Listed below are 6 films with (111) faces together with their work function and maximum atomic spin moment. These values were obtained from calculations with LDA performed in VASP.

| crystal | crystal structure | film | work function (eV) | max. spin moment of an atom (μB) |
|---|---|---|---|---|
| Ni5Ru2(111) | – | 14 Å, Ru at the surface | 5.58 | 0.524 |
| Ni(111) | fcc | 17.8 Å | 5.50 | 0.610 |
| Ni5Pd2(111) | – | 14 Å, Pd at the surface | 5.59 | 0.671 |
| Fe(111) | bcc | 12.7 Å | 4.56 | 2.371 |
| FeNi3(111) | Cu3Au type | 8.0 Å | 5.45 | 2.762 |
| Fe2Au3(111) | – | 12 Å, Fe at the surface | 4.85 | 2.851 |

Among these crystals, Fe(111) had the smallest work function (4.56 eV) and Ni5Pd2(111) the largest (5.59 eV). The work function and the maximum atomic spin moment tended to move in opposite directions: where the work function was larger, the maximum atomic spin moment was usually smaller.

This did not hold for Ni5Pd2(111) and Ni5Ru2(111). The work function of Ni5Pd2(111), 5.59 eV, exceeded that of Ni5Ru2(111), 5.58 eV, but the maximum atomic spin moment of Ni5Pd2(111) was larger, at 0.671 μB against 0.524 μB. Separating the 3 crystals that contain iron from the others gave a mean work function of 4.95 eV for the former and 5.56 eV for the latter.